Results for crystals that contain zirconium: density and volume per atom

Using UPET at the PET-OMat-S level, we calculated the density and volume per atom of 18 crystals that contain zirconium. The results are tabulated below. The calculations do not produce the mean atomic mass, which is determined by the formula of each crystal.

```
crystal     structure  mean atomic mass (u)  density (g/cm³)  volume per atom (Å³)
ZrHf2SiO8        Pmm2                 50.36              7.7                 10.92
ZrNb5N6           R32                 53.32              8.0                 11.10
ZrTaNb2N4        R-3m                 64.25              9.5                 11.26
ZrHf3O8          Pmm2                 62.89              9.2                 11.32
ZrHfO4         I4_1/a                 55.62              8.1                 11.40
ZrNbN2           Imma                 53.04              7.6                 11.56
ZrTiO4        P-42_1m                 33.85              4.7                 11.87
Zr4HfN5        I4/mmm                 61.34              8.5                 12.04
MgZrO3         I4/mcm                 32.71              4.3                 12.70
ZrHfCo4Si4     P4/mmm                 61.78              7.6                 13.46
CaZrPd4P4        C2/m                 68.09              7.0                 16.24
Zr2HfTiSi4         Pm                 65.14              6.4                 16.94
Zr2Hf4AlGa       Pmm2                124.14              9.8                 20.96
Zr3Au           Pm-3n                117.66              9.2                 21.16
Zr4Ge3Sn         P3m1                 87.69              6.5                 22.27
Zr2PtSnS8        C2/m                 62.73              4.5                 23.15
ZrZnCu2Se4      I-42m                 74.95              5.3                 23.63
ZrSeS            Imma                 67.42              4.4                 25.25
```

The volume per atom ranges from 10.92 Å³ for ZrHf2SiO8 to 25.25 Å³ for ZrSeS. As a rule, though not in every case, the mean atomic mass is higher where the volume per atom is larger. For MgZrO3 and ZrTaNb2N4 the pattern is reversed: MgZrO3 has the larger volume per atom (12.70 Å³ vs 11.26 Å³) but the lower mean atomic mass (32.71 u vs 64.25 u). For the 5 entries that contain oxygen, the mean volume per atom comes to 11.64 Å³. For all other entries it is 17.62 Å³.